What follows are the calculated lattice parameter a and band gap of 6 crystals of space group Im-3 that contain oxygen. The method was PBEsol, and the program was Quantum ESPRESSO.

```
crystal      a (Å)  band gap (eV)
SrCu7O12     7.252          0.000
Ca3Hf4SnO12  8.033          4.280
Hf4Zn3SnO12  7.798          3.567
SrMn7O12     7.355          0.000
CaTi4Cu3O12  7.364          0.000
Ti4Zn3SnO12  7.461          1.296
```

There is a clear tendency here. The band gap is usually larger when the lattice parameter a is larger.

PBEsol tends to underestimate band gaps compared with measurements.